## Calculated mean nearest-neighbour distance and band gap of single layers

Calculations with PBEsol in GPAW 26.7.0 supplied the mean nearest-neighbour distance and band gap shown below for 7 single layers.

| crystal | mean nearest-neighbour distance (Å) | band gap (eV) |
|---|---|---|
| NbBrN | 2.2650 | 0.0 |
| WMoTeSe2S | 2.4849 | 1.5 |
| W2Mo2TeSe7 | 2.5442 | 0.0 |
| Sc2GeSe4 | 2.6138 | 0.0 |
| Sc2Sb2Te3S3 | 2.6738 | 0.8 |
| GeBi2Se4 | 2.8079 | 0.0 |
| HfTe3 | 2.8998 | 0.0 |

Sorting the crystals by band gap leaves the mean nearest-neighbour distance without any clear pattern. The mean nearest-neighbour distance ranges from 2.2650 Å for NbBrN to 2.8998 Å for HfTe3.